# Elemental crystals: mean nearest-neighbour distance and Fermi velocity

Below are mean nearest-neighbour distance and Fermi velocity of 13 elemental crystals, calculated with AM05 using Quantum ESPRESSO.

```
crystal,mean nearest-neighbour distance (Å),mean Fermi velocity (×10⁵ m/s)
Te (Pm-3m),3.1563,15.437
As (bcc),2.8554,15.132
Sb (bcc),3.2227,14.670
Ag (bcc),2.7918,13.687
Cu (bcc),2.4461,10.755
Ru (fcc),2.6587,7.091
Nb (bcc),2.8306,5.797
Mo (hcp),2.7315,5.265
Pd (I4/mmm),2.6800,4.251
Co (fcc),2.4457,3.866
Pt (hcp),2.7243,3.777
Ir (bcc),2.6586,3.565
Co (bcc),2.3876,3.192
```

Crystals with a higher Fermi velocity mostly have a larger mean nearest-neighbour distance as well. Cu and Pt go against this: Cu has the higher Fermi velocity of the two (10.755 ×10⁵ m/s against 3.777 ×10⁵ m/s), yet its mean nearest-neighbour distance is smaller, 2.4461 Å against 2.7243 Å. At the top of the range in Fermi velocity stands Te with 15.437 ×10⁵ m/s. At the bottom stands Co (bcc) with 3.192 ×10⁵ m/s.